Crystals with the wurtzite structure: calculated shortest interatomic distance, band gap and c/a ratio

All entries in the table below, the shortest interatomic distance, band gap and c/a ratio of 7 crystals with the wurtzite structure, are results of calculations with r2SCAN performed in the unnamed plane-wave code.

```
crystal	shortest distance (Å)	band gap (eV)	c/a
GaN	1.946	2.4	1.628
CdSe	2.655	1.1	1.631
AlN	1.888	4.9	1.602
InSb	2.837	0.1	1.647
ZnO	1.970	1.2	1.611
BP	1.959	1.2	1.660
ZnS	2.333	2.8	1.641
```

There is a general tendency for the band gap to be smaller where the shortest interatomic distance is larger. The tendency breaks down for ZnS and BP: ZnS has the larger shortest interatomic distance of the two (2.333 Å against 1.959 Å), yet its band gap (2.8 eV) is larger than that of BP (1.2 eV). The band gap spans a range from 0.1 eV for InSb to 4.9 eV for AlN.